# Bulk modulus, volume per atom and transverse speed of sound of crystals that contain selenium

For 16 crystals that contain selenium, the bulk modulus, volume per atom and transverse speed of sound below were computed with PET-OMAD-S using UPET.

\begin{tabular}{lrrr}
\hline
crystal & bulk modulus (GPa) & volume per atom (Å³) & transverse speed of sound (km/s) \\
\hline
Rb6TeSe2 (Immm) & 13.77 & 44.464 & 1.4 \\
Ba3Se2S (Immm) & 39.59 & 34.161 & 2.1 \\
Cd8Te6SeS (Cm) & 42.94 & 32.144 & 1.5 \\
Cd4HgTe3Se2 (Imm2) & 44.43 & 31.770 & 1.5 \\
Zn2Hg2Te3Se (R3m) & 46.02 & 29.831 & 1.5 \\
Sn2Pb2TeSe3 (P4/mmm) & 50.49 & 28.837 & 1.7 \\
Sc3SbTe5Se (Cm) & 25.75 & 28.678 & 1.8 \\
SnPbSeS (P3m1) & 30.27 & 26.560 & 1.7 \\
La4SeS3 (Pm-3m) & 102.62 & 25.145 & 2.2 \\
Mg2TiGeSe6 (R3) & 61.03 & 22.049 & 2.1 \\
GeSe (rock salt) & 70.51 & 21.498 & 2.4 \\
Zn2SeS (P3m1) & 69.82 & 20.763 & 2.5 \\
Ge3SnSe2S6 (R-3m) & 48.48 & 20.526 & 2.6 \\
Al2Ga2Se3S3 (Cm) & 59.86 & 20.334 & 2.6 \\
Zr2Hf2Si4Se3S (I4mm) & 116.92 & 17.436 & 3.2 \\
Mg4SeO3 (Pm-3m) & 109.19 & 12.584 & 4.5 \\
\hline
\end{tabular}

The volume per atom ranges from 12.584 Å³ for Mg4SeO3 to 44.464 Å³ for Rb6TeSe2. Crystals with a larger volume per atom mostly have a lower transverse speed of sound. Ba3Se2S goes against this: its volume per atom is larger than that of Zn2Hg2Te3Se (34.161 Å³ against 29.831 Å³), yet its transverse speed of sound is higher (2.1 km/s against 1.5 km/s). Averaged over the 6 crystals that contain tellurium, the volume per atom is 32.621 Å³, against 22.106 Å³ for the remainder.